**Transverse speed of sound, lattice parameter c and shear modulus for a set of crystals of the NiAs type**

The table lists transverse speed of sound, lattice parameter c and shear modulus for 10 crystals of the NiAs type, calculated with PET-OMAD-S in UPET.

| crystal | transverse speed of sound (km/s) | c (Å) | shear modulus (GPa) |
|---|---|---|---|
| NbP | 3.97 | 6.68 | 104.2 |
| AlRh | 2.86 | 7.66 | 63.6 |
| PtSi | 2.18 | 5.28 | 56.1 |
| ScS | 3.86 | 6.34 | 55.0 |
| MgS | 3.98 | 6.16 | 42.4 |
| ScSe | 2.81 | 6.59 | 40.8 |
| PtBi | 1.45 | 5.49 | 31.2 |
| ScTe | 2.11 | 6.95 | 26.0 |
| SiSn | 2.06 | 6.92 | 23.4 |
| NiS | 1.82 | 5.08 | 19.6 |

Of all entries, NbP shows the highest shear modulus (104.2 GPa) and NiS the lowest (19.6 GPa). Crystals with a higher transverse speed of sound tend to have a higher shear modulus as well. Compared with AlRh, MgS has a higher transverse speed of sound (3.98 km/s against 2.86 km/s) but a lower shear modulus (42.4 GPa against 63.6 GPa), contrary to the tendency. Replacing one element by the next member of its group lowers the shear modulus at each step: ScS 55.0 GPa, ScSe 40.8 GPa, ScTe 26.0 GPa. NbP and MgS are nearly matched in transverse speed of sound, at 3.97 km/s and 3.98 km/s. Their shear modulus values, 104.2 GPa and 42.4 GPa, are not.